This entry holds the volume per atom and density of 16 crystals of two elements, as calculated with vdW-DF2 in VASP. Unlike the other columns, the mean atomic mass is taken from the formula rather than calculated.

```
crystal	structure	volume per atom (Å³)	mean atomic mass (u)	density (g/cm³)
AlRu	CsCl type	14.28	64	7.445
LaBi	rock salt	40.10	174	7.203
PbS	rock salt	29.41	120	6.755
TaF3	ReO3 type	18.38	59	5.374
BAs	zinc blende	14.75	43	4.826
BeTe	zinc blende	24.10	68	4.706
SrCd	CsCl type	35.97	100	4.617
GaP	wurtzite	22.28	50	3.752
Mg3Sb2	P-3m1	28.39	63	3.702
NaI	rock salt	35.44	75	3.512
SiC	P6_3mc	10.83	20	3.074
SiC	zinc blende	10.83	20	3.074
ScAl3	Cu3Au type	17.71	31	2.951
Li2Se	antifluorite	18.83	31	2.729
ScF3	ReO3 type	17.25	25	2.454
CaCl2	rutile	29.59	37	2.076
```

Broadly, a higher mean atomic mass comes with a larger volume per atom in this table, although the pattern is not strict. For AlRu and Li2Se the order is different: AlRu has the higher mean atomic mass (64 u versus 31 u), while its volume per atom (14.28 Å³) is smaller than that of Li2Se (18.83 Å³). TaF3 and CaCl2 form another exception: TaF3 has the higher mean atomic mass (59 u against 37 u), yet its volume per atom, 18.38 Å³, is smaller than the 29.59 Å³ of CaCl2. AlRu and Mg3Sb2 are almost equal in mean atomic mass, at 64 u and 63 u, but clearly apart in volume per atom, at 14.28 Å³ and 28.39 Å³.